**Computed maximum atomic spin moment and gap between filled and empty levels for a set of selenium-doped crystals**

This table shows the maximum atomic spin moment and gap between filled and empty levels of 10 selenium-doped crystals. None of the values is measured: all were calculated in VASP with HSE06. The crystal structures were relaxed beforehand with PBE, a different method from the one used for these values.

| crystal | crystal structure | defect | max. spin moment of an atom (μB) | gap between filled and empty levels (eV) |
|---|---|---|---|---|
| KBr | R-3m | Se-doped, −2.4% biaxial strain in the (111) plane, cell of 32 atoms | 0.516 | 1.61 |
| CsCl | rock salt | Se-doped, cell of 32 atoms | 0.515 | 1.57 |
| CsBr | I4/mmm | Se-doped, −1.5% biaxial strain in the (001) plane, cell of 32 atoms | 0.514 | 1.56 |
| Si5GeN8 | Pm | Se-doped, cell of 28 atoms | 0.095 | 1.49 |
| BN | – | Se-doped, sheet, cell of 32 atoms | 0.090 | 1.29 |
| Si3Ge3N8 | Pm | Se-doped, cell of 28 atoms | 0.265 | 0.73 |
| NaLiCl2O8 | Amm2 | Se-doped, cell of 24 atoms | 0.246 | 0.51 |
| Cs2Rb2PCl | R-3m | Se-doped, cell of 24 atoms | 0.136 | 0.34 |
| AgI | I-4m2 | Se-doped, +3% biaxial strain in the (001) plane, cell of 32 atoms | 0.273 | 0.33 |
| Li3BrCl2 | P3m1 | Se-doped, cell of 48 atoms | 0.519 | 0.00 |

The gap between filled and empty levels ranges from 0.00 eV for Se-doped Li3BrCl2 to 1.61 eV for Se-doped KBr. If we compare the gap between filled and empty levels with the maximum atomic spin moment, no clear pattern appears in this set of crystals. Among the crystals, 4 contain chlorine. Their mean gap between filled and empty levels is 0.60 eV, against 1.17 eV for the other crystals.